The following table gives calculated values of defect formation energy and gap between filled and empty levels for 14 point defects in crystals that contain sulfur. All calculations used PBEsol and were run in GPAW 26.7.0.

```
crystal     crystal structure                                                                    defect  defect formation energy (eV)  gap between filled and empty levels (eV)
Pb3Te2S                I4/mmm                                          O interstitial, cell of 31 atoms                         0.636                                     0.000
Cd2SeS                   P3m1                                Cd vacancy (site 2 of 6), cell of 35 atoms                         3.720                                     0.000
ZrSiS                  P4/nmm     Si vacancy, −2.4% biaxial strain in the (001) plane, cell of 23 atoms                         2.114                                     0.000
HfSiS                  P4/nmm  Si interstitial, −1% biaxial strain in the (001) plane, cell of 25 atoms                         5.510                                     0.000
NbCu3S4                 P-43m                                              Nb vacancy, cell of 31 atoms                         5.936                                     0.000
MgZn2S3                   R3m                                S vacancy (next to 4 Zn), cell of 23 atoms                         3.812                                     1.659
AgBiS2                   R-3m                                              Bi vacancy, cell of 27 atoms                         1.641                                     0.000
VCu3S4                  I-42m                                               V vacancy, cell of 31 atoms                         4.767                                     0.000
Ba2ZrTe2S2             I4/mmm                                         He interstitial, cell of 36 atoms                         0.594                                     0.000
TiSeS                       –                                 S-on-Se antisite, sheet, cell of 36 atoms                        −0.322                                     0.000
W2MoS6                      –                                       Mo vacancy, sheet, cell of 35 atoms                         7.274                                     0.196
MgPb5Se4S2                P-1                Se-on-Pb antisite (next to 2 S and 4 Se), cell of 36 atoms                         1.940                                     0.389
Al2CdS4                   I-4                                              Cd vacancy, cell of 34 atoms                         4.189                                     0.000
GeS                       R3m                                          H interstitial, cell of 33 atoms                         1.382                                     0.000
```

The gap between filled and empty levels and the defect formation energy show no clear relation in this table. The defects carry no charge. Atoms added or removed are exchanged with the pure elements.